**Crystals of two elements: density of states near the Fermi level and density**

Listed here are 9 crystals of two elements with their density of states near the Fermi level and density, as calculated with PBEsol in SIESTA.

| crystal | structure | DOS within 0.2 eV of the Fermi level (states/eV per atom) | density (g/cm³) |
|---|---|---|---|
| SiGe | Iba2 | 0.19 | 4.25 |
| TaSi2 | I4/mmm | 0.28 | 9.12 |
| RuSe4 | C2/m | 0.34 | 6.54 |
| ZrSn2 | Fddd | 0.36 | 8.11 |
| ScAl2 | P6/mmm | 0.39 | 3.02 |
| TiGa | P4/mmm | 0.69 | 6.41 |
| TiAl | P-3m1 | 0.75 | 3.77 |
| CaPd5 | P6/mmm | 0.88 | 9.09 |
| MnCo | WC type | 1.28 | 9.40 |

Knowing the density of a crystal in this table tells little about its density of states near the Fermi level. The highest density of states near the Fermi level in the table belongs to MnCo (1.28 states/eV per atom), the lowest to SiGe (0.19 states/eV per atom).